Here we collect calculated values of the maximum atomic spin moment and density of states near the Fermi level for 8 single layers. Every value comes from MS2 calculations run in GPAW. Note for reference: the atomic positions and cells were relaxed with PBEsol before these calculations were run.

```json
[
  {"crystal": "CuBr2", "max. spin moment of an atom (μB)": 0.52, "DOS within 0.2 eV of the Fermi level (states/eV per atom)": 1.066},
  {"crystal": "VMn2SbSe5", "max. spin moment of an atom (μB)": 4.26, "DOS within 0.2 eV of the Fermi level (states/eV per atom)": 0.116},
  {"crystal": "HfVSe4", "max. spin moment of an atom (μB)": 1.33, "DOS within 0.2 eV of the Fermi level (states/eV per atom)": 0.269},
  {"crystal": "TiTaSe2S2", "max. spin moment of an atom (μB)": 0.29, "DOS within 0.2 eV of the Fermi level (states/eV per atom)": 0.484},
  {"crystal": "VMn2SbTe5", "max. spin moment of an atom (μB)": 4.16, "DOS within 0.2 eV of the Fermi level (states/eV per atom)": 0.265},
  {"crystal": "NiO", "max. spin moment of an atom (μB)": 1.16, "DOS within 0.2 eV of the Fermi level (states/eV per atom)": 0.451},
  {"crystal": "VFeTe2S2", "max. spin moment of an atom (μB)": 0.57, "DOS within 0.2 eV of the Fermi level (states/eV per atom)": 0.231},
  {"crystal": "VMn2SbS5", "max. spin moment of an atom (μB)": 4.24, "DOS within 0.2 eV of the Fermi level (states/eV per atom)": 0.151}
]
```

For the density of states near the Fermi level, the extremes are CuBr2 (1.066 states/eV per atom) and VMn2SbSe5 (0.116 states/eV per atom), the former being the highest and the latter the lowest. As a general trend, a crystal with a larger maximum atomic spin moment tends to have a lower density of states near the Fermi level. Compare HfVSe4 with VFeTe2S2. The maximum atomic spin moment is 1.33 μB for HfVSe4 and 0.57 μB for VFeTe2S2, so HfVSe4 has the larger maximum atomic spin moment, but its density of states near the Fermi level is higher: 0.269 states/eV per atom against 0.231 states/eV per atom. Averaged over the 5 crystals that contain vanadium, the density of states near the Fermi level is 0.206 states/eV per atom. For the remaining crystals it is 0.667 states/eV per atom.